This report covers 9 point defects in crystals that contain germanium. For each of them I calculated the maximum atomic spin moment and maximum gap near the Fermi level with PBE+D3 in SIESTA, and the table gives the values. Before these calculations, the structures had been relaxed with PBEsol.

| crystal | crystal structure | defect | max. spin moment of an atom (μB) | max. gap near the Fermi level (eV) |
|---|---|---|---|---|
| Mg2SiGeN4 | Pc | In-doped, cell of 32 atoms | 0.152 | 3.10 |
| SiGeO4 | C222_1 | Bi-doped, cell of 24 atoms | 0.278 | 3.21 |
| GeO2 | P4_12_12 | 12.5% Ga | 0.186 | 3.21 |
| SiGe5N8 | I-4 | Ge vacancy (site 1 of 2), cell of 27 atoms | 0.705 | 1.28 |
| SiGe2SnO8 | Immm | Ge vacancy, cell of 35 atoms | 0.565 | 1.62 |
| Ge3N4 | I-43d | Ge vacancy, cell of 27 atoms | 0.693 | 0.95 |
| Si3Ge3N8 | Pm | 6.25% C | 0.553 | 1.53 |
| Si5GeN8 | R-3m | N interstitial, cell of 29 atoms | 0.606 | 0.45 |
| GeSn3O8 | Immm | Sn vacancy (site 2 of 2), cell of 23 atoms | 0.644 | 0.74 |

On the whole, a smaller maximum gap near the Fermi level is mostly found in the crystals whose maximum atomic spin moment is larger. I note an exception in the Ge vacancy in SiGe5N8 compared with the N interstitial in Si5GeN8: its maximum atomic spin moment is larger (0.705 μB versus 0.606 μB), while its maximum gap near the Fermi level is larger (1.28 eV versus 0.45 eV).